## Computed surface energy, electron affinity, minimum direct gap and ionisation energy for films with (010) faces

The table below holds the surface energy, electron affinity, minimum direct gap and ionisation energy of 6 films with (010) faces, obtained from PBEsol calculations performed in the unnamed code.

```
crystal	crystal structure	film	surface energy (J/m²)	electron affinity (eV)	minimum direct gap (eV)	ionisation energy (eV)
SnPb4TeSe4(010)	R3m	4.3 Å	0.3	3.38	1.309	4.66
Pb2TeSe(010)	C2/m	11.1 Å	0.4	4.33	0.344	4.55
Li3AlGa2O6(010)	Cm	13.8 Å	0.8	4.29	1.667	5.96
ThZrTiO6(010)	Cm	5.8 Å	1.0	2.83	3.233	6.05
La2ScInO6(010)	P2_1/c	11.3 Å	1.2	2.74	2.791	5.53
GaHO2(010)	Pnma	4.5 Å	1.2	5.66	2.821	8.42
```

ThZrTiO6(010) has the largest minimum direct gap in the table at 3.233 eV, while Pb2TeSe(010) has the smallest at 0.344 eV. A larger minimum direct gap mostly goes with a higher ionisation energy. Compared with GaHO2(010), ThZrTiO6(010) has a larger minimum direct gap, 3.233 eV against 2.821 eV, and nevertheless a lower ionisation energy, 6.05 eV against 8.42 eV.